## Calculated maximum shift of a host atom, outward shift of the neighbours and defect formation energy for point defects in crystals that contain selenium

Listed here are 12 point defects in crystals that contain selenium together with their maximum shift of a host atom, outward shift of the neighbours and defect formation energy, which were obtained from SevenNet-l3i5+D3(BJ) calculations in SevenNet.

| crystal | crystal structure | defect | max. shift of a host atom (Å) | mean outward shift of neighbours (Å) | defect formation energy (eV) |
|---|---|---|---|---|---|
| Zr3Se4S2 | P-3m1 | Se-on-Zr antisite (next to 6 Se), cell of 36 atoms | 0.026 | -0.02 | 4.67 |
| ZrHf3Se3S5 | Cm | Zr-on-Hf antisite (next to 5 S and 1 Se), cell of 24 atoms | 0.029 | 0.02 | 0.20 |
| W3MoSe5S3 | P3m1 | Se vacancy (site 5 of 5), cell of 35 atoms | 0.059 | 0.00 | 2.47 |
| MoSeS | P3m1 | Se vacancy (site 3 of 4), cell of 35 atoms | 0.085 | 0.05 | 2.27 |
| W2Mo2Se7S | P3m1 | Mo vacancy (next to 3 S and 3 Se), cell of 35 atoms | 0.105 | -0.06 | 4.17 |
| Mg3HgSe2S2 | Pmm2 | S-on-Se antisite (next to 2 Hg and 2 Mg), cell of 32 atoms | 0.107 | -0.09 | -0.36 |
| W3Se2S4 | P3m1 | S vacancy (site 1 of 4), cell of 35 atoms | 0.116 | -0.02 | 3.30 |
| AlCuSe2 | I-42d | Al-on-Cu antisite, cell of 32 atoms | 0.154 | 0.03 | 0.48 |
| Mg3Zn4SeS6 | Cm | Zn vacancy (site 1 of 4), cell of 27 atoms | 0.185 | -0.16 | 4.13 |
| YGaSe3 | P3m1 | Y vacancy, cell of 34 atoms | 0.284 | -0.22 | 7.24 |
| Zn4Hg2SeS5 | R3m | Hg vacancy (next to 3 S and 1 Se), cell of 35 atoms | 0.397 | -0.37 | 1.77 |
| Al4Se3S | P3m1 | Al vacancy (site 3 of 4), cell of 31 atoms | 1.169 | -0.69 | 2.34 |

Moving to entries with a larger maximum shift of a host atom, one usually finds that the outward shift of the neighbours is smaller. This does not hold for the Al-on-Cu antisite in AlCuSe2 compared with the Se-on-Zr antisite in Zr3Se4S2. With a larger maximum shift of a host atom, 0.154 Å versus 0.026 Å, the Al-on-Cu antisite in AlCuSe2 nonetheless has a larger outward shift of the neighbours, 0.03 Å versus -0.02 Å. A further counterexample is given by the Se vacancy in MoSeS relative to the Zr-on-Hf antisite in ZrHf3Se3S5. Here the larger maximum shift of a host atom belongs to the Se vacancy in MoSeS (0.085 Å vs. 0.029 Å), and yet the Se vacancy in MoSeS has a larger outward shift of the neighbours, 0.05 Å as opposed to 0.02 Å.

In these calculations the defects carry no charge, and the energies are referenced to the pure elements, with which atoms are exchanged.